The electron affinity and band gap of films that contain arsenic

Using the unnamed code with r2SCAN, the electron affinity and band gap were calculated for 12 films that contain arsenic, and the results are gathered in the table. The structures used here come from a prior relaxation with PBE.

\begin{tabular}{lrrrr}
\hline
crystal & crystal structure & film & electron affinity (eV) & band gap (eV) \\
\hline
AlBAs2(11-20) & R3m & 13.0 Å & 4.493 & 0.495 \\
Sr4As2O(100) & I4/mmm & 9.7 Å & 1.901 & 0.738 \\
GaIn5As6(010) & Cm & 13.0 Å & 4.293 & 0.781 \\
Ga2InAs3(010) & Imm2 & 12.5 Å & 4.165 & 0.997 \\
Al2AsP(010) & Cm & 4.0 Å & 3.660 & 2.425 \\
In2AsP(11-20) & R3m & 10.7 Å & 4.144 & 1.108 \\
Al2Ga2SbAs3(11-20) & R3m & 8.3 Å & 4.000 & 1.250 \\
In5As4N(11-20) & R3m & 6.3 Å & 4.422 & 0.689 \\
CaLiAs(10-10) & P-62m & 18.6 Å & 1.832 & 1.226 \\
Ga2SbAs(11-20) & R3m & 8.5 Å & 3.946 & 1.018 \\
In5AsN4(100) & Imm2 & 5.5 Å & 4.513 & 0.602 \\
Al2Ga3SbAs4(010) & Imm2 & 8.3 Å & 3.972 & 1.095 \\
\hline
\end{tabular}

At one end of the range sits Al2AsP(010), with a band gap of 2.425 eV. At the other end is AlBAs2(11-20), with 0.495 eV. The electron affinity and the band gap tend to run counter to each other, with a larger electron affinity generally accompanied by a smaller band gap. Not every crystal follows this pattern. Compare In2AsP(11-20) and Sr4As2O(100), whose electron affinity values are 4.144 eV and 1.901 eV, respectively. Although the electron affinity of In2AsP(11-20) is larger, its band gap (1.108 eV) is larger than that of Sr4As2O(100) (0.738 eV).